# Basal-plane product of resistivity and mean free path and volume per atom of crystals that contain silicon

This table gathers 7 crystals that contain silicon and gives the basal-plane product of resistivity and mean free path and volume per atom of each, as r2SCAN predicts them in the unnamed code.

| crystal | basal-plane product of resistivity and mean free path (×10⁻¹⁶ Ω m²) | volume per atom (Å³) |
|---|---|---|
| NbRu3Si2 (P4/mmm) | 6.715 | 13.4 |
| Ti2V2SiGe (P4mm) | 11.861 | 14.7 |
| TiTaSi (P4/nmm) | 12.052 | 16.5 |
| YSi2 (I4/mmm) | 17.144 | 22.0 |
| SrSi2 (CdI2 type) | 35.048 | 23.5 |
| Hf2TiSi3 (P-3m1) | 44.153 | 18.2 |
| BaSi2 (R-3m) | 50.275 | 27.5 |

- No crystal here has a volume per atom above that of BaSi2, 27.5 Å³, and none falls below that of NbRu3Si2, 13.4 Å³.
- Where the basal-plane product of resistivity and mean free path is larger, the volume per atom tends to be larger too.
- Compare Hf2TiSi3 with YSi2. The basal-plane product of resistivity and mean free path is larger for Hf2TiSi3, 44.153 ×10⁻¹⁶ Ω m² against 17.144 ×10⁻¹⁶ Ω m², and still the volume per atom of Hf2TiSi3 is smaller: 18.2 Å³ against 22.0 Å³.